## Rhodium-doped crystals: change in volume per atom, substitution energy and distance to the site's neighbours

The table lists the change in volume per atom, substitution energy and distance to the site's neighbours of 9 rhodium-doped crystals, calculated with r2SCAN in the unnamed code.

```
crystal	crystal structure	defect	change in volume (%)	substitution energy (eV)	mean distance to neighbours (Å)
Si3N4	P6_3/m	Rh-doped, cell of 42 atoms	1.4	7.430	1.954
MgO	rock salt	Rh-doped, cell of 54 atoms	0.8	5.882	2.185
RuSi	P2_13	Rh-doped, cell of 32 atoms	0.1	-0.024	2.698
VO2	P4_2/mnm	Rh-doped, cell of 24 atoms	1.3	4.678	2.015
GeO2	P4_2/mnm	Rh-doped, cell of 48 atoms	0.8	3.091	1.956
FeNi3	Cu3Au type	Rh-doped, cell of 32 atoms	0.9	0.835	2.516
SiC	P6_3mc	Rh-doped, cell of 32 atoms	1.6	4.285	2.005
MoN	P6_3/mmc	Rh-doped, cell of 32 atoms	0.5	2.064	2.306
ZnTe	zinc blende	Rh-doped, cell of 32 atoms	-0.1	1.939	2.642
```

With some exceptions, the crystals with larger changes in volume per atom are those with smaller distances to the site's neighbours. Rh-doped VO2 and Rh-doped GeO2 run against this tendency. Although the change in volume per atom of Rh-doped VO2 is larger, 1.3 % as against 0.8 %, its distance to the site's neighbours (2.015 Å) is larger than that of Rh-doped GeO2 (1.956 Å). The change in volume per atom is largest for Rh-doped SiC (1.6 %) and smallest for Rh-doped ZnTe (-0.1 %).

Energies of the defects refer to the neutral state and to exchange of atoms with the pure elements.